## A table of maximum zone-centre phonon frequency without LO shift and mean nearest-neighbour distance for crystals of three elements

Here we summarize HSE12 calculations in the unnamed plane-wave code of the maximum zone-centre phonon frequency without LO shift and mean nearest-neighbour distance for 7 crystals of three elements.

\begin{tabular}{lrr}
\hline
crystal & max. phonon at Γ, no LO shift (cm⁻¹) & mean nearest-neighbour distance (Å) \\
\hline
TiAlAg2 (P4/mmm) & 234.18 & 2.797 \\
InCuPd2 (I4/mmm) & 196.59 & 2.736 \\
TiAlPt2 (P4/mmm) & 371.48 & 2.663 \\
InNi2Cu (I4/mmm) & 241.87 & 2.585 \\
Fe2PtSi (F-43m) & 258.21 & 2.556 \\
Cu3AsS4 (P-43m) & 368.79 & 2.249 \\
Ta2VN3 (R32) & 662.42 & 2.153 \\
\hline
\end{tabular}

Crystals with a larger mean nearest-neighbour distance mostly have a lower maximum zone-centre phonon frequency without LO shift, though the trend is not strict. The trend does not hold for TiAlPt2 and Fe2PtSi. With 2.663 Å against 2.556 Å, TiAlPt2 has the larger mean nearest-neighbour distance, and still its maximum zone-centre phonon frequency without LO shift, at 371.48 cm⁻¹, is higher than that of Fe2PtSi, at 258.21 cm⁻¹. The mean nearest-neighbour distance spans from 2.153 Å for Ta2VN3 to 2.797 Å for TiAlAg2.